Calculated elastic constant C11 and bulk modulus for crystals of space group P4/mmm

The table lists elastic constant C11 and bulk modulus for 8 crystals of space group P4/mmm, calculated with HSE06 in the unnamed plane-wave code.

\begin{tabular}{lrr}
\hline
crystal & C11 (GPa) & bulk modulus (GPa) \\
\hline
NiAu2Sn & 162 & 137.2 \\
Y3Zn2Au & 104 & 69.3 \\
Y3Zn2Cu & 97 & 63.1 \\
Y3Zn2Ag & 95 & 63.3 \\
Al4GaIr5 & 412 & 256.1 \\
TiAl5Ir & 248 & 128.5 \\
CaYFe2O5 & 299 & 149.1 \\
NbWMo2 & 427 & 273.1 \\
\hline
\end{tabular}

No crystal here exceeds the elastic constant C11 of NbWMo2, which is 427 GPa, and none falls below that of Y3Zn2Ag, which is 95 GPa. In most pairs, the crystal with the higher bulk modulus also has the higher elastic constant C11.

Compare NiAu2Sn with TiAl5Ir. With 137.2 GPa, NiAu2Sn has a higher bulk modulus than TiAl5Ir (128.5 GPa), and still its elastic constant C11 of 162 GPa is lower than that of TiAl5Ir, which is 248 GPa. Averaged over the 3 crystals that contain zinc, the elastic constant C11 is 99 GPa, against 310 GPa for the rest. Replacing one element by its heavier group neighbours, as in Y3Zn2Cu 97 GPa, Y3Zn2Ag 95 GPa, Y3Zn2Au 104 GPa, moves the elastic constant C11 in both directions.